Calculated values of formation energy and volume per atom for 18 crystals that contain phosphorus follow. Method: PBEsol+D3, program: SIESTA 5.4.2.

```
crystal            formation energy (eV/atom)  volume per atom (Å³)
AsPTe3 (P2/m)                          0.0579                 26.11
In4As2PN (Pm)                         -0.1093                 23.80
AlIn4SbAsP3 (P1)                      -0.2254                 26.29
Ga6PN5 (Cm)                           -0.6165                 12.64
GaInSbP (I-4m2)                       -0.1195                 26.92
BaLi2MgP2O8 (P-3)                     -2.7887                 10.92
GaInP2 (P3m1)                         -0.2555                 22.67
Al5InP6 (P31m)                        -0.4989                 21.21
Ga3P2N (Cc)                           -0.4282                 16.74
GaIn2P3 (I-4m2)                       -0.2372                 23.52
AlIn4SbP4 (I-4)                       -0.2268                 25.73
GaInSbP (Ima2)                        -0.1228                 26.90
Ga2In2SbP3 (Amm2)                     -0.1784                 24.76
Al3AsP2 (Imm2)                        -0.5250                 21.22
AlInAsP (R3m)                         -0.3384                 23.98
Al6SbAs2P3 (Cm)                       -0.4270                 22.47
Ga4SbAs4P (Cm)                        -0.1323                 23.81
In3AsP2 (C222)                        -0.2014                 26.30
```

The volume per atom is largest for GaInSbP (I-4m2) at 26.92 Å³ and smallest for BaLi2MgP2O8 at 10.92 Å³. Crystals with a higher formation energy mostly have a larger volume per atom as well.

Compare In4As2PN with AlIn4SbAsP3: formation energy -0.1093 eV/atom and -0.2254 eV/atom, volume per atom 23.80 Å³ and 26.29 Å³. Here the higher formation energy comes with the smaller volume per atom. 3 entries contain nitrogen. Their volume per atom averages 17.73 Å³, compared with 23.52 Å³ for the others.